# Crystals that contain bromine, calculated band gap and density

This section collects band gap and density for 9 crystals that contain bromine. All values are my own PBE results from Quantum ESPRESSO. The band gaps here come from PBE, which usually gives values below the measured ones. Calculations of this kind do not show whether all of these crystals can be made, and some of them exist only on paper.

```
crystal                band gap (eV)  density (g/cm³)
Cs3BrCl2 (P-6m2)                4.37             3.31
AlCuAsBr (I2_12_12_1)           1.06             3.97
CuTe2Br (P2_1/c)                0.73             5.18
CsSnBrCl2 (P4/mmm)              0.67             3.58
SrMgBr4 (P4/mmm)                1.94             3.91
LaTeBr (Pnma)                   0.72             6.22
Ta4PBr (P4mm)                   0.00            11.66
Na2LiBr2Cl (P3m1)               4.28             2.87
Hg2AsBr (P3m1)                  0.00             7.91
```

Crystals with a larger band gap mostly have a lower density. AlCuAsBr goes against this. Its band gap is larger than that of CsSnBrCl2 (1.06 eV against 0.67 eV), yet its density is higher (3.97 g/cm³ against 3.58 g/cm³). Averaged over the 3 crystals that contain chlorine, the band gap is 3.11 eV. For the rest it is 0.74 eV.